The energy above the bulk and band gap shown here for 18 sheets that contain bismuth were obtained by calculation, with PBE+D3(BJ) as the method and VASP as the program.

| crystal | form | energy above the bulk (J/m²) | band gap (eV) |
|---|---|---|---|
| BiBr3 | 2 layers | 0.18 | 2.83 |
| LiBiBr2Cl2 | 5 layers | 0.25 | 2.62 |
| Bi4SeS5 | single layer | 0.36 | 1.07 |
| Bi2Sb2Se3S3 | single layer | 0.39 | 0.77 |
| Bi3SbTe3S3 | single layer | 0.40 | 0.81 |
| GaBiCS | 3 layers | 0.42 | 0.00 |
| ScBiSb2Te3Se3 | single layer | 0.42 | 0.84 |
| Bi3Sb3Te5Se4 | 2 layers | 0.42 | 0.40 |
| Bi4Te3Se3 | single layer | 0.42 | 0.97 |
| GeSnBi4Se8 | single layer | 0.44 | 0.00 |
| Bi4Sb2Te9 | single layer | 0.45 | 0.85 |
| BiAsTe2Se | single layer | 0.47 | 0.75 |
| YBiSe2S | 3 layers | 0.47 | 0.00 |
| NbBiC2 | single layer | 0.52 | 0.89 |
| InBiPCl | single layer | 0.56 | 0.00 |
| VBiC2 | 3 layers | 0.64 | 0.00 |
| NaBiAsBr | single layer | 1.06 | 0.42 |
| AgBiAsCl | 4 layers | 1.13 | 0.00 |

On the whole, crystals with a higher energy above the bulk have a smaller band gap, though there are exceptions. NbBiC2 does not fit this tendency: its energy above the bulk is higher than that of GaBiCS (0.52 J/m² against 0.42 J/m²), yet its band gap is larger (0.89 eV against 0.00 eV). We see the same kind of departure with NaBiAsBr and GeSnBi4Se8. Here the energy above the bulk is higher for NaBiAsBr (1.06 J/m²) than for GeSnBi4Se8 (0.44 J/m²), and still the band gap of NaBiAsBr is larger, at 0.42 eV as opposed to 0.00 eV for GeSnBi4Se8. No crystal in the table exceeds AgBiAsCl in energy above the bulk, which reaches 1.13 J/m² there, and none falls below BiBr3, at 0.18 J/m².